# Reading a table of formation energy, volume per atom and density for crystals of space group Amm2

We calculated the formation energy, volume per atom and density of 9 crystals of space group Amm2 with PBEsol, running the calculations in VASP 6.6.1. The table gathers the results. The mean atomic mass in the table is not a result of the calculations. It follows directly from the chemical formula.

| crystal | formation energy (eV/atom) | volume per atom (Å³) | density (g/cm³) | mean atomic mass (u) |
|---|---|---|---|---|
| In5Au3Sn3Sb | -0.1176 | 25.55 | 8.9 | 136.9 |
| Ti2TaPd3Ge3 | -0.6437 | 15.33 | 9.8 | 90.4 |
| ZrHf6SnO16 | -3.3786 | 10.94 | 9.7 | 64.0 |
| Sc2AlGaAs4 | -0.5138 | 25.34 | 4.0 | 60.8 |
| Ba3HfTi2O9 | -3.3429 | 13.34 | 6.9 | 55.3 |
| TiWO5 | -2.5059 | 12.94 | 5.7 | 44.5 |
| TiSnO3 | -2.3772 | 12.41 | 5.7 | 42.9 |
| Al4AsN3 | -0.8679 | 13.00 | 3.6 | 28.1 |
| Na3LiCr2O8 | -1.9891 | 13.18 | 2.8 | 22.0 |

In this table, volume per atom and formation energy tend to move in the same direction, with a larger volume per atom in most cases pairing with a higher formation energy. Ba3HfTi2O9 and TiSnO3 run against this tendency. Ba3HfTi2O9 has the larger volume per atom of the two (13.34 Å³ and 12.41 Å³), while its formation energy is lower (-3.3429 eV/atom and -2.3772 eV/atom). Start by finding the ends of the range. In5Au3Sn3Sb has the largest volume per atom in the table, 25.55 Å³, and ZrHf6SnO16 has the smallest volume per atom, 10.94 Å³. If we take only the crystals that contain oxygen, there are 5 of them, and their mean volume per atom is 12.56 Å³. The remaining ones come to 19.80 Å³.